**Table of band gap and electron affinity for films with (100) faces that contain antimony**

For 8 films with (100) faces that contain antimony, band gap and electron affinity were calculated with PBE using Quantum ESPRESSO. The results are listed below.

```
crystal	crystal structure	film	band gap (eV)	electron affinity (eV)
PbSbBrO2(100)	I4mm	7.9 Å	1.933	3.554
Al6Sb2AsP3(100)	C2	12.3 Å	0.912	4.306
Ga5Sb4As(100)	Imm2	8.7 Å	0.621	3.984
Al2Ga3Sb5(100)	I-4m2	8.8 Å	0.592	4.082
GaInSbAs(100)	Pmm2	15.3 Å	0.288	4.248
Al2GaIn2Sb5(100)	Imm2	6.8 Å	0.283	4.479
CoSbS(100)	Pmn2_1	3.6 Å	0.263	4.536
GaIn2Sb3(100)	I-4m2	6.9 Å	0.233	4.330
```

The largest electron affinity in the table belongs to CoSbS(100) at 4.536 eV, the smallest to PbSbBrO2(100) at 3.554 eV. The table shows a tendency for band gap to be smaller where electron affinity is larger. Al6Sb2AsP3(100) and Al2Ga3Sb5(100) do not fit this pattern. Electron affinity is larger for Al6Sb2AsP3(100) (4.306 eV against 4.082 eV), while its band gap is larger (0.912 eV against 0.592 eV).